This table summarises the work function and density of states near the Fermi level of 11 films that contain germanium. The values are not measured but were calculated with revPBE in SIESTA 5.4.2. The geometries were not optimised in this step, having previously been relaxed with PBE.

| crystal | crystal structure | film | work function (eV) | DOS within 0.2 eV of the Fermi level (states/eV per atom) |
|---|---|---|---|---|
| Si2GeC(11-20) | R3m | 5.2 Å | 4.59 | 0.32 |
| NiPtSiGe(110) | P4mm | 7.1 Å | 4.57 | 0.35 |
| Ni2SiGe(100) | P2_1 | 9.3 Å | 4.34 | 0.41 |
| Pd2SiGe(100) | Pmn2_1 | 3.5 Å | 4.59 | 0.42 |
| LaIrGe3(100) | I4mm | 8.9 Å | 3.84 | 0.44 |
| WSiGe(010) | Pmmn | 8.1 Å | 4.30 | 0.69 |
| Ba2Sc2Si2GePb(010) | – | 8 Å, Pb at the surface | 2.13 | 0.74 |
| Ba2Sc2Si2GeSn(010) | – | 8 Å, Sn at the surface | 2.19 | 0.75 |
| ZrTiGe2(11-20) | R-3m | 5.7 Å | 3.92 | 0.77 |
| Ba2Sc2AlSi2Ge(010) | – | 8 Å, Al at the surface | 2.42 | 0.85 |
| BaScSiGe(010) | – | 8 Å, Ge at the surface | 2.47 | 0.90 |

- Within this set, the highest density of states near the Fermi level belongs to BaScSiGe(010) (0.90 states/eV per atom), while the lowest density of states near the Fermi level is found for Si2GeC(11-20) (0.32 states/eV per atom).
- As a rule, though with some exceptions, the crystals with a higher density of states near the Fermi level are those with a smaller work function.
- BaScSiGe(010) departs from this trend. Its density of states near the Fermi level is higher than that of Ba2Sc2Si2GePb(010) (0.90 states/eV per atom against 0.74 states/eV per atom), yet its work function is larger (2.47 eV against 2.13 eV).
- Of the crystals in the table, 4 contain scandium. Their mean density of states near the Fermi level is 0.81 states/eV per atom, while that of the remaining crystals is 0.49 states/eV per atom.